Comparing films that contain molybdenum by surface energy and mean nearest-neighbour distance

What follows is a set of 14 films that contain molybdenum, with the surface energy and mean nearest-neighbour distance of each worked out by calculation with EAM in LAMMPS.

| crystal | crystal structure | film | surface energy (J/m²) | mean nearest-neighbour distance (Å) |
|---|---|---|---|---|
| Ta2WMo2(100) | C2/m | 13.0 Å | 2.38 | 2.7257 |
| TiFe2Mo(110) | P4/mmm | 6.3 Å | 1.98 | 2.5795 |
| TaMo(010) | Cmmm | 6.9 Å | 2.15 | 2.7436 |
| W2Mo(010) | Fmmm | 4.5 Å | 2.42 | 2.6934 |
| W2Mo3(100) | C2/m | 19.2 Å | 2.54 | 2.7083 |
| AgMo4(010) | Fmmm | 8.8 Å | 1.81 | 2.7195 |
| FeMo(010) | Cmme | 8.3 Å | 1.71 | 2.5473 |
| WMo4(100) | C2/m | 6.5 Å | 2.45 | 2.6763 |
| Ti2Mo5(100) | C2/m | 9.8 Å | 1.94 | 2.7107 |
| W3Mo2(100) | C2/m | 19.5 Å | 3.01 | 2.7082 |
| W3Mo(010) | P2_1/m | 8.9 Å | 2.46 | 2.7146 |
| WMo(001) | P2_1/m | 20.7 Å | 2.49 | 2.7116 |
| Ta2Mo3(010) | Fmmm | 4.6 Å | 2.08 | 2.7124 |
| WMo2(001) | Fmmm | 20.2 Å | 2.06 | 2.7262 |

As far as this table goes, the mean nearest-neighbour distance and the surface energy seem to be unrelated. No crystal in the table has a mean nearest-neighbour distance above that of TaMo(010), which comes to 2.7436 Å, and none falls below that of FeMo(010), at 2.5473 Å.